# The Young's modulus, c-axis lattice thermal conductivity at 300 K and elastic constant C33 of crystals of space group I-4m2 that contain nitrogen

For this report, the Young's modulus, c-axis lattice thermal conductivity at 300 K and elastic constant C33 of 6 crystals of space group I-4m2 that contain nitrogen were calculated with PBEsol using VASP, and the results are collected in the following table.

| crystal | Young's modulus (GPa) | c-axis lattice thermal conductivity at 300 K (W/(m K)) | C33 (GPa) |
|---|---|---|---|
| AlB2N3 | 535.68 | 134 | 607.00 |
| Ga2InN3 | 212.54 | 57 | 235.97 |
| Ga3P2N | 152.90 | 25 | 151.71 |
| Al2GaP2N | 148.76 | 17 | 126.17 |
| Al2InP2N | 114.92 | 7 | 105.53 |
| In3P2N | 90.28 | 19 | 103.89 |

At 535.68 GPa, the Young's modulus of AlB2N3 is the highest in the table, whereas In3P2N has the lowest Young's modulus, with 90.28 GPa. Every crystal keeps its place in the order whether the table is sorted by elastic constant C33 or by Young's modulus. The mean Young's modulus of the other crystals is 279.11 GPa, while the 3 that contain indium reach a mean of 139.25 GPa.